The lattice parameter c, density and mean nearest-neighbour distance of crystals with the rutile structure

Here are 12 crystals with the rutile structure with their lattice parameter c, density and mean nearest-neighbour distance. None of these numbers were measured. They come from PET-MAD-S 1.6+D3(BJ) calculations run in UPET 0.3.1. The mean atomic mass is simply worked out from the chemical formula, not from the calculations.

| crystal | c (Å) | mean atomic mass (u) | density (g/cm³) | mean nearest-neighbour distance (Å) |
|---|---|---|---|---|
| SiO2 | 2.66 | 20.0 | 4.303 | 1.756 |
| GeO2 | 2.87 | 34.9 | 6.265 | 1.874 |
| TiO2 | 2.95 | 26.6 | 4.287 | 1.944 |
| MgH2 | 2.99 | 8.8 | 1.489 | 1.908 |
| SnO2 | 3.20 | 50.2 | 6.952 | 2.053 |
| RuSn2 | 3.22 | 112.8 | 8.035 | 2.589 |
| CdF2 | 3.52 | 50.1 | 5.514 | 2.203 |
| MgCl2 | 3.70 | 31.7 | 2.457 | 2.476 |
| SrF2 | 3.87 | 41.9 | 3.599 | 2.403 |
| MgBr2 | 3.93 | 61.4 | 3.899 | 2.637 |
| HgF2 | 4.21 | 79.5 | 7.946 | 2.054 |
| CS2 | 5.58 | 25.4 | 1.585 | 1.551 |

Sort the crystals by mean atomic mass, and the density mostly climbs along with it. MgBr2 and GeO2 go against the trend. The mean atomic mass is 61.4 u for MgBr2 and 34.9 u for GeO2. But the density is 3.899 g/cm³ for MgBr2 and 6.265 g/cm³ for GeO2, so it is lower for MgBr2. The volume per atom of MgBr2 is 26.1 Å³. For GeO2 it is 9.2 Å³. This is why MgBr2 ends up less dense than GeO2, even though its atoms weigh more. On average, the density is 2.615 g/cm³ for the 3 crystals that contain magnesium, and 5.387 g/cm³ for the others. Look at SiO2 4.303 g/cm³, GeO2 6.265 g/cm³, SnO2 6.952 g/cm³. Only one element changes, down a single group, and the density goes up every time. The density ranges from 1.489 g/cm³ for MgH2 up to 8.035 g/cm³ for RuSn2.